This exercise uses 13 crystals that contain zirconium. Their volume per atom and density come from calculations with PBE in VASP. Unlike the other values, the mean atomic mass follows directly from the formula. A volume from PBE is usually slightly larger than the measured one. This makes the density slightly too low.

```
crystal           volume per atom (Å³)  mean atomic mass (u)  density (g/cm³)
ZrPbO4 (F-43m)                    12.0                 60.40             8.35
ZrC (Cmcm)                        13.7                 51.62             6.27
Mg3ZrN3 (P6/mmm)                  14.9                 29.45             3.28
MgZr2N2 (P4/mmm)                  16.0                 46.95             4.87
ScZr4O (P4/mmm)                   19.4                 70.98             6.07
SrZrO2 (P4/nmm)                   19.5                 52.71             4.49
Zr11Os4 (Fm-3m)                   20.5                117.63             9.54
Zr2Cl (P-6m2)                     21.2                 72.63             5.68
ZrNbGe2 (P6mm)                    24.0                 82.35             5.69
Zr3W3Pb (Pm-3m)                   24.2                147.48            10.14
Zr4Al (Pm-3m)                     26.3                 78.38             4.95
Zr2HfSe4 (P-42m)                  27.5                 96.69             5.83
CaZr (P2_13)                      28.9                 65.65             3.78
```

There is a trend. A higher mean atomic mass tends to go with a larger volume per atom. The trend fails for Zr11Os4 and CaZr. Their mean atomic mass values are 117.63 u and 65.65 u. Their volume per atom values are 20.5 Å³ and 28.9 Å³. The volume per atom of Zr11Os4 is smaller, although its mean atomic mass is higher. ZrPbO4 and MgZr2N2 give a second exception. ZrPbO4 has the higher mean atomic mass, 60.40 u against 46.95 u. Yet its volume per atom is smaller, at 12.0 Å³ against 16.0 Å³ for MgZr2N2. CaZr has the largest volume per atom in the table, 28.9 Å³. The smallest volume per atom belongs to ZrPbO4, with 12.0 Å³. The mean volume per atom is 17.0 Å³ for the 3 crystals that contain oxygen. For the others it is 21.7 Å³.